For 14 films with (010) faces that contain silicon I ran PBEsol calculations in VASP 6.6.1. The table shows the resulting density of states near the Fermi level and work function.

```json
[
  {"crystal": "MoSi2C3(010)", "crystal structure": "Imm2", "film": "4.8 Å", "DOS within 0.2 eV of the Fermi level (states/eV per atom)": 0.15, "work function (eV)": 5.351},
  {"crystal": "Ni2PtSi3(010)", "crystal structure": "–", "film": "10 Å, Pt at the surface", "DOS within 0.2 eV of the Fermi level (states/eV per atom)": 0.29, "work function (eV)": 5.063},
  {"crystal": "Ni2Pd3PtSi3(010)", "crystal structure": "Amm2", "film": "15.8 Å", "DOS within 0.2 eV of the Fermi level (states/eV per atom)": 0.29, "work function (eV)": 4.772},
  {"crystal": "NiPdSi(010)", "crystal structure": "Amm2", "film": "16.9 Å", "DOS within 0.2 eV of the Fermi level (states/eV per atom)": 0.31, "work function (eV)": 4.957},
  {"crystal": "PdSi(010)", "crystal structure": "Pnma", "film": "6.8 Å", "DOS within 0.2 eV of the Fermi level (states/eV per atom)": 0.32, "work function (eV)": 4.639},
  {"crystal": "Ni2PtIrSi4(010)", "crystal structure": "–", "film": "12 Å, Ir at the surface", "DOS within 0.2 eV of the Fermi level (states/eV per atom)": 0.36, "work function (eV)": 4.872},
  {"crystal": "Hf2SiSn(010)", "crystal structure": "P2_1/m", "film": "7.8 Å", "DOS within 0.2 eV of the Fermi level (states/eV per atom)": 0.54, "work function (eV)": 3.914},
  {"crystal": "VWSi4(010)", "crystal structure": "Cmmm", "film": "15.6 Å", "DOS within 0.2 eV of the Fermi level (states/eV per atom)": 0.54, "work function (eV)": 4.371},
  {"crystal": "W2MoSi5Ge(010)", "crystal structure": "Cm", "film": "4.6 Å", "DOS within 0.2 eV of the Fermi level (states/eV per atom)": 0.54, "work function (eV)": 4.569},
  {"crystal": "HfTiSiGe(010)", "crystal structure": "P2_1/m", "film": "7.4 Å", "DOS within 0.2 eV of the Fermi level (states/eV per atom)": 0.65, "work function (eV)": 3.838},
  {"crystal": "TiTaSi4(010)", "crystal structure": "P2/c", "film": "8.6 Å", "DOS within 0.2 eV of the Fermi level (states/eV per atom)": 0.67, "work function (eV)": 4.244},
  {"crystal": "TiIrSi(010)", "crystal structure": "Pnma", "film": "7.7 Å", "DOS within 0.2 eV of the Fermi level (states/eV per atom)": 0.78, "work function (eV)": 4.731},
  {"crystal": "TiSi(010)", "crystal structure": "–", "film": "8 Å, Ti at the surface", "DOS within 0.2 eV of the Fermi level (states/eV per atom)": 0.85, "work function (eV)": 3.636},
  {"crystal": "VW2Si6(010)", "crystal structure": "Immm", "film": "3.9 Å", "DOS within 0.2 eV of the Fermi level (states/eV per atom)": 1.16, "work function (eV)": 4.444}
]
```

The work function ranges from 3.636 eV for TiSi(010) up to 5.351 eV for MoSi2C3(010). As a rough trend, the entries with a higher density of states near the Fermi level have a smaller work function. I'd point to TiIrSi(010) and Hf2SiSn(010) as one exception. The density of states near the Fermi level is 0.78 states/eV per atom for TiIrSi(010) and 0.54 states/eV per atom for Hf2SiSn(010), while the work function is 4.731 eV for TiIrSi(010) and 3.914 eV for Hf2SiSn(010), so the work function of TiIrSi(010) is larger despite its higher density of states near the Fermi level.